We ran PBEsol calculations in the unnamed code for 6 crystals of space group R-3m that contain sulfur. The table gives the resulting mean nearest-neighbour distance, formation energy and phonon-limited resistivity at 300 K for each of them.

\begin{tabular}{lrrr}
\hline
crystal & mean nearest-neighbour distance (Å) & formation energy (eV/atom) & resistivity from phonons at 300 K (μΩ cm) \\
\hline
Sc2AsS & 2.634 & -1.74 & 18.4 \\
In2Ni3S2 & 2.299 & -0.48 & 32.3 \\
Sc2GeS & 2.642 & -1.43 & 34.3 \\
Sc2SeS & 2.588 & -1.87 & 35.6 \\
Ni3Sn2S2 & 2.315 & -0.46 & 42.7 \\
Rh3Sn2S2 & 2.431 & -0.57 & 156.7 \\
\hline
\end{tabular}

As a rule, though not without exceptions, a crystal with a higher formation energy in this table has a smaller mean nearest-neighbour distance. An exception to this trend shows up with Sc2GeS and Sc2SeS. Although Sc2GeS has the higher formation energy of the two (-1.43 eV/atom against -1.87 eV/atom), its mean nearest-neighbour distance is larger, at 2.642 Å against 2.588 Å. Among these crystals, Ni3Sn2S2 has the highest formation energy, at -0.46 eV/atom, while Sc2SeS has the lowest formation energy, at -1.87 eV/atom. The 3 crystals that contain scandium have a mean formation energy of -1.68 eV/atom, compared with -0.50 eV/atom for the rest.